# Volume per atom and elastic constant C12 of crystals of three elements

Here we have calculated the volume per atom and elastic constant C12 for 14 crystals of three elements, using MACE-MPA-0 as the method and MACE as the program, and collected the results in a table. The mean atomic mass is listed only for comparison, since it can be found from the formula without any calculation.

```
crystal,structure,volume per atom (Å³),mean atomic mass (u),C12 (GPa)
Pt7SiGe,P3m1,15.793,163,226.66
ScZnTl,P6_3/mmc,20.718,105,56.51
In4AsP3,R-3m,21.667,78,52.16
LaLuO3,P6_3/mmc,16.204,72,110.21
Hf3Cr2N5,R-3m,10.316,71,177.32
IrRuSi4,R-3m,15.515,68,167.57
Ga5As2P3,R3m,21.948,59,49.45
HfZnO3,R-3c,12.063,58,169.23
ScSn3N4,Pm-3m,13.985,57,71.84
Ni4PtSi5,P4/mmm,11.843,57,171.44
InRuF4,P-43m,19.876,49,61.12
MgTi2Ga,I-4m2,17.484,47,107.02
MgZn4S5,I-4,20.768,45,48.17
CdNi2O4,spinel,11.328,42,174.10
```

The elastic constant C12 and the volume per atom generally move in opposite directions here: where the elastic constant C12 is higher, the volume per atom is usually smaller. We should not expect the rule to hold for every pair. For Pt7SiGe and HfZnO3, the elastic constant C12 values are 226.66 GPa and 169.23 GPa, so Pt7SiGe has the higher one, but the volume per atom values are 15.793 Å³ and 12.063 Å³, and the volume per atom of Pt7SiGe is larger. A second exception comes from LaLuO3 and ScSn3N4. Of the two, LaLuO3 has the higher elastic constant C12, 110.21 GPa against 71.84 GPa, yet its volume per atom of 16.204 Å³ is larger than the 13.985 Å³ of ScSn3N4.